# Crystals of three elements, calculated minimum direct gap, isotopically pure lattice thermal conductivity at 300 K and minimum optical phonon frequency

We ran PBEsol calculations in the unnamed plane-wave code for 9 crystals of three elements and report their minimum direct gap, isotopically pure lattice thermal conductivity at 300 K and minimum optical phonon frequency in the following table.

```
crystal	minimum direct gap (eV)	lattice thermal conductivity at 300 K, single isotopes (W/(m K))	min. optical phonon at Γ (cm⁻¹)
Al3InN4 (Amm2)	1.901	80.3	129.7
SiGe3O8 (Pmmm)	2.218	35.9	140.8
Al3Sb2P (Imm2)	0.796	30.1	61.5
HfSiO4 (I4_1/amd)	5.736	19.5	135.4
Mg2SnO4 (Pbam)	2.911	9.5	110.3
YTaO4 (P2/c)	4.447	6.3	118.7
LaTaO4 (C2/c)	4.157	4.6	101.1
YCuS2 (Pnma)	1.018	3.5	33.2
GaAgSe2 (I-42d)	0.229	1.3	24.6
```

Of all entries, Al3InN4 has the highest isotopically pure lattice thermal conductivity at 300 K (80.3 W/(m K)), while GaAgSe2 has the lowest (1.3 W/(m K)). The minimum optical phonon frequency and the isotopically pure lattice thermal conductivity at 300 K broadly follow each other in this table: where one is higher, the other is mostly higher. Against the tendency, the isotopically pure lattice thermal conductivity at 300 K of YTaO4 is lower than that of Al3Sb2P (6.3 W/(m K) against 30.1 W/(m K)), even though YTaO4 has the higher minimum optical phonon frequency (118.7 cm⁻¹ against 61.5 cm⁻¹).